Results for crystals of four elements: formation energy and volume per atom

In the table I have put together the formation energy and volume per atom of 7 crystals of four elements. I calculated every value myself in VASP 6.6.1 at the PBE+U level. Not all of these crystals are necessarily possible to make, and calculations like mine cannot show which are. Some exist only on paper.

\begin{tabular}{lrrr}
\hline
crystal & structure & formation energy (eV/atom) & volume per atom (Å³) \\
\hline
Rb2V2O5F2 & C2/c & -2.60 & 20.1 \\
CdNiAgF6 & P-31c & -2.04 & 14.1 \\
Ba2MnB2O6 & R-3m & -2.96 & 13.3 \\
Sr3Cr2InO8 & Pmm2 & -2.58 & 13.3 \\
VPO4F & C2/c & -2.71 & 12.3 \\
MgAl2Ni2O7 & C2/c & -2.23 & 12.1 \\
SrLiV2O6 & Cmmm & -2.56 & 11.1 \\
\hline
\end{tabular}

I also checked whether the formation energy depends on the volume per atom, but the values in the table show no clear link. I split the table into the 3 crystals that contain fluorine and the rest. The first group has a mean volume per atom of 15.5 Å³, the second one of 12.4 Å³.